# Table of elastic constant C11 and maximum atomic spin moment for crystals that contain caesium

We calculate the elastic constant C11 and maximum atomic spin moment of 6 crystals that contain caesium with PBEsol, using VASP 6.6.1, and collect the results in the table below.

<table>
<tr><th>crystal</th><th>structure</th><th>C11 (GPa)</th><th>max. spin moment of an atom (μB)</th></tr>
<tr><td>Cs2ReCl6</td><td>Fm-3m</td><td>18.77</td><td>2.3</td></tr>
<tr><td>Cs2CrF6</td><td>Fm-3m</td><td>23.66</td><td>1.9</td></tr>
<tr><td>Cs2MnF6</td><td>Fm-3m</td><td>27.77</td><td>2.7</td></tr>
<tr><td>Cs2VPbI6</td><td>Fm-3m</td><td>47.53</td><td>2.6</td></tr>
<tr><td>Cs2VPbCl6</td><td>Fm-3m</td><td>69.83</td><td>2.5</td></tr>
<tr><td>CsMnF3</td><td>cubic perovskite</td><td>109.28</td><td>4.6</td></tr>
</table>

The table places CsMnF3 at one end of the elastic constant C11 range, with 109.28 GPa, and Cs2ReCl6 at the other, with 18.77 GPa. In most cases, a higher elastic constant C11 goes together with a larger maximum atomic spin moment. Compare Cs2VPbCl6 with Cs2MnF6: Cs2VPbCl6 has the higher elastic constant C11, 69.83 GPa against 27.77 GPa, while its maximum atomic spin moment of 2.5 μB is smaller than the 2.7 μB of Cs2MnF6.